**Crystals of space group C222_1: calculated minimum optical phonon frequency, minimum direct gap and volume per atom**

This table contains 8 crystals of space group C222_1. Their minimum optical phonon frequency, minimum direct gap and volume per atom were computed in the unnamed plane-wave code with PBEsol.

| crystal | min. optical phonon at Γ (cm⁻¹) | minimum direct gap (eV) | volume per atom (Å³) |
|---|---|---|---|
| NaLiAl2O4 | 87 | 4.1 | 11.6 |
| GeO2 | -65 | 3.5 | 16.4 |
| NaLiAl2S4 | 37 | 3.4 | 21.7 |
| SnO2 | -67 | 2.2 | 22.6 |
| NaLiAl2Se4 | 22 | 2.5 | 25.1 |
| AlGa2Sb2As | 54 | 0.4 | 26.6 |
| NaLiIn2Se4 | 15 | 1.5 | 29.3 |
| SnSe2 | -28 | 0.8 | 34.2 |

The volume per atom does not follow the minimum optical phonon frequency in any clear way here. The minimum optical phonon frequency ranges from -67 cm⁻¹ for SnO2 to 87 cm⁻¹ for NaLiAl2O4. The minimum optical phonon frequency is seen to fall at every step of the series NaLiAl2O4 87 cm⁻¹, NaLiAl2S4 37 cm⁻¹, NaLiAl2Se4 22 cm⁻¹, in which a single element is replaced by the next one down its group. A negative entry in the phonon frequency table is to be read as an imaginary frequency, and its presence shows that the structure is unstable in this form.